# Table of minimum direct gap, mean nearest-neighbour distance, formation energy and Poisson's ratio for crystals that contain tantalum

The minimum direct gap, mean nearest-neighbour distance, formation energy and Poisson's ratio listed here for 20 crystals that contain tantalum are calculated values (PBEsol, VASP).

| crystal | minimum direct gap (eV) | mean nearest-neighbour distance (Å) | formation energy (eV/atom) | Poisson's ratio |
|---|---|---|---|---|
| TaRuBi (half-Heusler) | 0.888 | 2.6993 | 0.014 | 0.3527 |
| TaNbO5 (Cm) | 2.827 | 1.8832 | -2.830 | 0.3361 |
| TaIrSi (half-Heusler) | 1.382 | 2.5539 | -0.737 | 0.3267 |
| TaInO4 (P2/c) | 3.789 | 1.9673 | -2.443 | 0.3256 |
| LiTaSe3 (R3c) | 0.705 | 2.4869 | -0.765 | 0.3164 |
| Ba2TaBiO6 (Fm-3m) | 2.528 | 2.2292 | -2.609 | 0.3134 |
| LuTaO4 (Pc) | 3.535 | 1.9583 | -3.285 | 0.3104 |
| KTaO3 (R-3) | 4.618 | 2.0794 | -2.716 | 0.3095 |
| YTaSi2O8 (I-4m2) | 3.624 | 1.7218 | -3.073 | 0.3019 |
| Sc2TaNbO8 (Immm) | 2.291 | 1.9925 | -3.189 | 0.2980 |
| CaTa2O6 (P-31m) | 4.174 | 2.0344 | -3.066 | 0.2963 |
| LuYTa2O8 (P2) | 4.359 | 1.9724 | -3.386 | 0.2926 |
| TaCoSn (half-Heusler) | 1.482 | 2.5505 | -0.342 | 0.2821 |
| Ta2Cd2O7 (Fd-3m) | 2.378 | 2.0457 | -2.307 | 0.2782 |
| NaLiTa2O6 (R32) | 3.037 | 2.0211 | -2.733 | 0.2597 |
| KNaTaNbO6 (Pmmm) | 1.855 | 2.1458 | -2.674 | 0.2559 |
| Cs2TaNbO6 (Fm-3m) | 1.523 | 2.2185 | -2.463 | 0.2315 |
| Cs2TaNbO6 (P4/mmm) | 1.342 | 2.2176 | -2.463 | 0.2294 |
| LiTaO3 (P4/mbm) | 2.666 | 2.0507 | -2.701 | 0.2264 |
| BaLi2Ta2O7 (I4/mmm) | 2.478 | 2.0452 | -2.881 | 0.2161 |

The Poisson's ratio is highest for TaRuBi (0.3527) and lowest for BaLi2Ta2O7 (0.2161). A plot of Poisson's ratio against formation energy for these crystals would show scatter rather than a trend. Crystals that contain lithium (4 in the table) average 0.2546 in Poisson's ratio, while the others average 0.2963. Close in formation energy (-2.443 eV/atom, -2.463 eV/atom), TaInO4 and Cs2TaNbO6 (Fm-3m) are clearly apart in Poisson's ratio (0.3256, 0.2315).